This table holds calculated volume per atom and density for 10 crystals that contain arsenic. I ran the calculations in the unnamed plane-wave code at the PBEsol+D3(BJ) level. The mean atomic mass is listed for reference and follows from the formula alone.

| crystal | structure | mean atomic mass (u) | volume per atom (Å³) | density (g/cm³) |
|---|---|---|---|---|
| In3As | Cu3Au type | 105 | 22.82 | 7.6 |
| SnAs | rock salt | 97 | 22.46 | 7.2 |
| SbAs | R3m | 98 | 23.73 | 6.9 |
| As2Se | I4_1/amd | 76 | 20.18 | 6.3 |
| TiAs | NiAs type | 61 | 16.35 | 6.2 |
| InAs | zinc blende | 95 | 27.34 | 5.8 |
| GaAs | zinc blende | 72 | 21.98 | 5.5 |
| BAs | zinc blende | 43 | 13.23 | 5.4 |
| ScAs | rock salt | 60 | 19.03 | 5.2 |
| AlAs | zinc blende | 51 | 22.23 | 3.8 |

- Of the crystals listed, In3As has the highest density (7.6 g/cm³) and AlAs the lowest density (3.8 g/cm³).
- The density tends to grow with the mean atomic mass, with some exceptions.
- I note SbAs and SnAs as one departure from the rule. The mean atomic mass of SbAs (98 u) is higher than that of SnAs (97 u), and still its density, 6.9 g/cm³, is lower than 7.2 g/cm³.
- Because the atoms of SbAs occupy 23.73 Å³ each and those of SnAs occupy 22.46 Å³, SbAs ends up less dense, even with the larger mean atomic mass.